Here we compare 15 films that contain indium in terms of their mean nearest-neighbour distance and surface energy. The values were computed with MACE-MPA-0+D3(BJ), using MACE 0.3.16.

```
crystal            crystal structure    film  mean nearest-neighbour distance (Å)  surface energy (J/m²)
GaInN2(010)                   Pmc2_1  17.5 Å                                1.996                    1.7
AlIn2Cu3O6(100)                 C2/m   5.1 Å                                1.912                    1.6
YScInN3(010)                    Imm2   7.0 Å                                2.284                    1.4
ScInCu2O4(010)                  C2/m   8.1 Å                                1.903                    1.3
AlInCu2O4(010)                  C2/m   4.6 Å                                1.865                    1.2
Al2InAsP2(010)                  Imm2  12.0 Å                                2.394                    1.1
AlInP2(11-20)                    R3m   8.1 Å                                2.386                    0.9
Al3InSb3As(11-20)                R3m   4.3 Å                                2.646                    0.8
GaIn4As5(11-20)                  R3m   6.4 Å                                2.574                    0.7
In3SbAsP(100)                   Imm2   8.7 Å                                2.618                    0.6
In2AsP(11-20)                   P3m1   4.3 Å                                2.525                    0.6
CuInS2(110)                    I-42d   3.9 Å                                2.299                    0.6
LiInSe2(010)                  Pna2_1  17.1 Å                                2.515                    0.6
GaInSb2(11-20)                   R3m   4.5 Å                                2.682                    0.5
InS(001)                        Pnnm   3.9 Å                                2.554                    0.3
```

Of the crystals in the table, GaInSb2(11-20) has the largest mean nearest-neighbour distance, at 2.682 Å, and AlInCu2O4(010) the smallest, at 1.865 Å. There is a general tendency for the mean nearest-neighbour distance to be smaller where the surface energy is higher. A counterexample is provided by Al3InSb3As(11-20) and In2AsP(11-20). With a surface energy of 0.8 J/m², Al3InSb3As(11-20) lies above In2AsP(11-20) at 0.6 J/m², but its mean nearest-neighbour distance, at 2.646 Å, is larger than the 2.525 Å found for In2AsP(11-20).